## Table of effective electron mass and band gap for crystals of space group Amm2

Using VASP with r2SCAN+rVV10, I obtained the effective electron mass and band gap of 9 crystals of space group Amm2, listed in the table below. The structures used here are those obtained from an earlier relaxation with PBE. I derived the mean atomic mass from the chemical formula, not from the calculations.

| crystal | mean atomic mass (u) | electron mass (mₑ) | band gap (eV) |
|---|---|---|---|
| Cs4Ag2BiSb | 134.76 | 0.234 | 1.2 |
| KSn2BiO6 | 58.15 | 0.312 | 1.5 |
| ZrTiGe2O6 | 38.03 | 0.401 | 1.8 |
| TiSnPb2O6 | 67.70 | 0.469 | 2.1 |
| WMoO6 | 46.97 | 0.494 | 1.9 |
| TaPb2BiO6 | 90.03 | 0.574 | 2.0 |
| Sr2ZrTiO6 | 41.03 | 0.735 | 2.8 |
| KLaTi2O6 | 36.97 | 1.005 | 2.5 |
| Ca2ZrTiO6 | 31.52 | 1.087 | 3.4 |

There is a general tendency for the band gap to be larger when the effective electron mass is larger. The tendency does not hold for WMoO6 and TiSnPb2O6. The effective electron mass of WMoO6 is larger (0.494 mₑ, against 0.469 mₑ for TiSnPb2O6). Its band gap is smaller (1.9 eV, against 2.1 eV). In this set, the band gap is largest for Ca2ZrTiO6 and smallest for Cs4Ag2BiSb. Averaged over the 5 crystals that contain titanium, the band gap is 2.5 eV. For the remaining crystals, the mean is 1.6 eV.